# Table of mean nearest-neighbour distance and density for crystals of space group P-43m

The table lists the mean nearest-neighbour distance and density of 11 crystals of space group P-43m, as calculated with PBEsol+D3(BJ) in GPAW 26.7.0.

```
crystal   mean nearest-neighbour distance (Å)  density (g/cm³)
Hg4SeS3                                 2.545            7.902
Cd3HgTe4                                2.770            6.635
Cd4Se3S                                 2.543            5.671
Ga4BiP3                                 2.418            5.393
Cd4SeS3                                 2.512            5.252
B4As3N                                  1.820            5.241
Ga4As3P                                 2.399            5.091
Zn4SeS3                                 2.318            4.669
Ga4AsP3                                 2.370            4.488
AlGa3P4                                 2.351            3.716
AlB3N4                                  1.631            3.478
```

A general tendency is observed for the mean nearest-neighbour distance and the density to rise together. An exception is formed by Ga4AsP3 and B4As3N: Ga4AsP3 has the larger mean nearest-neighbour distance (2.370 Å against 1.820 Å), yet its density is lower (4.488 g/cm³ against 5.241 g/cm³).